# Calculated substitution energy and change in volume per atom, mercury-doped crystals

We calculate substitution energy and change in volume per atom for 9 mercury-doped crystals with PET-OMAD-S, running UPET 0.3.1, and list the results below.

| crystal | crystal structure | defect | substitution energy (eV) | change in volume (%) |
|---|---|---|---|---|
| Ti3Al8Mo | Imm2 | Hg-doped, cell of 24 atoms | 0.525 | 1.28 |
| Al4Ga4Sb5As3 | Cm | Hg-doped, cell of 32 atoms | 0.766 | 1.02 |
| Mg3Au | P6_3/mmc | Hg-doped, cell of 32 atoms | 0.797 | 0.94 |
| AlGa2Sb3 | P3m1 | Hg-doped, cell of 36 atoms | 0.809 | 0.70 |
| GaInCuAgSe4 | I-4 | Hg-doped, cell of 32 atoms | 0.913 | -0.28 |
| CuH | wurtzite | Hg-doped, cell of 36 atoms | 0.975 | 2.67 |
| InP | wurtzite | Hg-doped, cell of 48 atoms | 1.022 | -0.19 |
| GaAlP2 | P-4m2 | Hg-doped, cell of 32 atoms | 1.580 | 1.18 |
| AlP | zinc blende | Hg-doped, cell of 32 atoms | 2.008 | 1.08 |

Hg-doped CuH has the largest change in volume per atom in the table, at 2.67 %, and Hg-doped GaInCuAgSe4 the smallest, at -0.28 %. We find no clear link between the change in volume per atom and the substitution energy for these crystals.